**Survey of outward shift of the neighbours, maximum shift of a host atom and defect formation energy across gallium vacancies in crystals that contain arsenic**

Calculations with PBEsol in VASP 6.6.1 give the outward shift of the neighbours, maximum shift of a host atom and defect formation energy of 16 gallium vacancies in crystals that contain arsenic. The table collects the results.

| crystal | crystal structure | defect | mean outward shift of neighbours (Å) | max. shift of a host atom (Å) | defect formation energy (eV) |
|---|---|---|---|---|---|
| GaInAsP | R3m | Ga vacancy, cell of 27 atoms | -0.6 | 2.184 | 2.319 |
| Ga5Sb2As2P | R3m | Ga vacancy (site 2 of 5), cell of 29 atoms | -0.5 | 2.020 | 2.118 |
| Ga8As7N | R3 | Ga vacancy (site 3 of 4), cell of 31 atoms | -0.3 | 0.913 | 1.522 |
| Ga3In4Sb3As4 | Cm | Ga vacancy (site 2 of 3), cell of 27 atoms | -0.3 | 0.640 | 2.377 |
| GaInAsN | P3m1 | Ga vacancy (site 1 of 3), cell of 35 atoms | 0.2 | 0.547 | 2.901 |
| AlGaAsN | R3m | Ga vacancy, cell of 27 atoms | 0.5 | 0.502 | 1.112 |
| AlGa2Sb2As | Imm2 | Ga vacancy (next to 2 As and 2 Sb), cell of 29 atoms | -0.3 | 0.486 | 2.308 |
| Ga2AsN | R3m | Ga vacancy (4-fold site), cell of 27 atoms | 0.1 | 0.474 | 0.484 |
| Al2Ga3SbAs4 | R3m | Ga vacancy (site 1 of 3), cell of 29 atoms | -0.4 | 0.440 | 1.595 |
| AlGa2InAsP3 | Pm | Ga vacancy (next to 4 P), cell of 31 atoms | -0.2 | 0.428 | 4.142 |
| Al3Ga4As7 | C2 | Ga vacancy (site 1 of 2), cell of 27 atoms | -0.3 | 0.342 | 3.475 |
| AlGa6As7 | R3m | Ga vacancy (site 2 of 6), cell of 41 atoms | -0.3 | 0.320 | 3.147 |
| Al2Ga5As7 | R3m | Ga vacancy (site 4 of 5), cell of 41 atoms | -0.3 | 0.309 | 3.243 |
| GaInAs2 | P-4m2 | Ga vacancy, cell of 31 atoms | -0.3 | 0.307 | 3.218 |
| GaIn2As3 | I-4m2 | Ga vacancy, cell of 29 atoms | -0.3 | 0.273 | 3.218 |
| Al3Ga2AsP4 | Cm | Ga vacancy (site 1 of 2), cell of 29 atoms | -0.1 | 0.130 | 4.642 |

Crystals with a higher defect formation energy tend to have a smaller maximum shift of a host atom. The rule is not strict. The Ga vacancy in GaInAsP is an exception. Its defect formation energy is higher than that of the Ga vacancy in Ga2AsN (2.319 eV against 0.484 eV). Yet its maximum shift of a host atom, 2.184 Å, is larger than that of the Ga vacancy in Ga2AsN, 0.474 Å. The Ga vacancy in Ga3In4Sb3As4 is a further exception. Its defect formation energy is higher than that of the Ga vacancy in Al2Ga3SbAs4, 2.377 eV against 1.595 eV. Yet its maximum shift of a host atom is larger, 0.640 Å against 0.440 Å. The crystals the Ga vacancy in GaInAsP and the Ga vacancy in AlGa2Sb2As have almost equal defect formation energy (2.319 eV and 2.308 eV). Yet their maximum shift of a host atom is clearly different (2.184 Å and 0.486 Å).